### Computed density of states near the Fermi level and maximum shift of a host atom of point defects in crystals that contain aluminium

The table below lists 11 point defects in crystals that contain aluminium with their density of states near the Fermi level and maximum shift of a host atom, all calculated with r2SCAN in the unnamed code.

| crystal | crystal structure | defect | DOS within 0.4 eV of the Fermi level (states/eV per atom) | max. shift of a host atom (Å) |
|---|---|---|---|---|
| Al3Fe2 | I4/mmm | Fe vacancy, cell of 24 atoms | 0.49 | 0.141 |
| Sc2AlSi2 | P4/mbm | Si vacancy, cell of 29 atoms | 0.42 | 0.096 |
| AlNi | CsCl type | Ni vacancy, cell of 31 atoms | 0.42 | 0.043 |
| Al7Si | P4/mmm | Al vacancy (site 1 of 3), cell of 31 atoms | 0.39 | 0.059 |
| Zr5Al2C3 | R-3m | C vacancy (site 1 of 2), cell of 29 atoms | 0.38 | 0.082 |
| Al3Ni | Cmmm | Al vacancy (next to 8 Al and 4 Ni), cell of 31 atoms | 0.37 | 1.513 |
| GaAlSb2 | C2/m | Al vacancy, cell of 31 atoms | 0.36 | 0.346 |
| Al | P6_3/mmc | Al vacancy (site 2 of 2), cell of 47 atoms | 0.36 | 0.037 |
| Al5Cu | P-3m1 | Al vacancy (site 2 of 5), cell of 47 atoms | 0.34 | 0.080 |
| HfNbAlC | P-3m1 | Hf-on-Nb antisite, cell of 32 atoms | 0.33 | 0.076 |
| ZnAl3C3 | R3m | C vacancy (next to 3 Al and 3 Zn), cell of 27 atoms | 0.21 | 0.259 |

For the maximum shift of a host atom, the range runs from 0.037 Å for the Al vacancy in Al up to 1.513 Å for the Al vacancy in Al3Ni. For this set of crystals, knowing the density of states near the Fermi level tells us little about the maximum shift of a host atom.